Below are 13 crystals that contain copper with their mean nearest-neighbour distance and formation energy. All values were calculated with PBEsol using GPAW 26.7.0. Calculations like these don't show whether all of these crystals can actually be made, and some of them exist only on paper.

| crystal | structure | mean nearest-neighbour distance (Å) | formation energy (eV/atom) |
|---|---|---|---|
| Ba2LaCu3O7 | Pmmm | 2.1033 | -1.8363 |
| Cu3PS4 | Pc | 2.1623 | -0.1986 |
| Al3Cu2Rh | Fmm2 | 2.4725 | -0.2922 |
| Cd2Cu2AsP | P-6m2 | 2.5196 | 0.0689 |
| ZnCu2GeTe4 | I-42m | 2.5559 | -0.1479 |
| NbCu6Mo | P-6m2 | 2.5687 | 0.2431 |
| Al2CuIr | P4/mmm | 2.5706 | -0.5644 |
| CuRu3 | Pmm2 | 2.5751 | 0.2415 |
| TaCu3Te4 | P-43m | 2.5852 | -0.2289 |
| Cu2Pt2Te3S | I4/mmm | 2.5886 | -0.0436 |
| AlCu2Au | Heusler | 2.6089 | -0.1963 |
| MgCu | P4mm | 2.6248 | -0.0490 |
| YCuAs2 | P4/nmm | 2.6518 | -0.8780 |

Among these, NbCu6Mo has the highest formation energy (0.2431 eV/atom) and Ba2LaCu3O7 has the lowest formation energy (-1.8363 eV/atom). For this set, the mean nearest-neighbour distance and the formation energy look largely unrelated.